For 10 crystals that contain scandium, I calculated formation energy and minimum direct gap with PBE in Quantum ESPRESSO, and the table collects them. Unlike the other columns, the mean atomic mass follows from the formula alone.

```
crystal	structure	formation energy (eV/atom)	mean atomic mass (u)	minimum direct gap (eV)
YScInN3	P-3m1	-1.08	48.45	0.97
Sc4AlGa3N8	P-4	-1.10	33.00	2.68
Sc5In2N7	I4/mmm	-1.25	39.46	0.29
Lu2ScInN4	R3m	-1.35	70.72	1.74
Sc3GaN4	P6_3mc	-1.38	32.58	0.99
LaScBi2O6	R3	-2.28	69.78	3.14
ScTaPb2O6	Pmm2	-2.35	73.63	2.80
ScBiO3	R3c	-2.35	60.39	3.24
LuScAlGaO6	Cm	-2.89	41.26	3.53
KScHf2O6	P4/mmm	-2.91	53.70	2.12
```

The largest minimum direct gap in the table belongs to LuScAlGaO6 at 3.53 eV, and the smallest to Sc5In2N7 at 0.29 eV. In general, a higher formation energy goes with a smaller minimum direct gap in this table. Not every crystal follows the trend. For Sc4AlGa3N8 the formation energy is −1.10 eV/atom, higher than the −1.38 eV/atom of Sc3GaN4, and still its minimum direct gap (2.68 eV) is larger than that of Sc3GaN4 (0.99 eV). LaScBi2O6 and KScHf2O6 break the pattern as well. The formation energy of LaScBi2O6 is higher, at −2.28 eV/atom compared with −2.91 eV/atom, but its minimum direct gap (3.14 eV) is larger than that of KScHf2O6 (2.12 eV).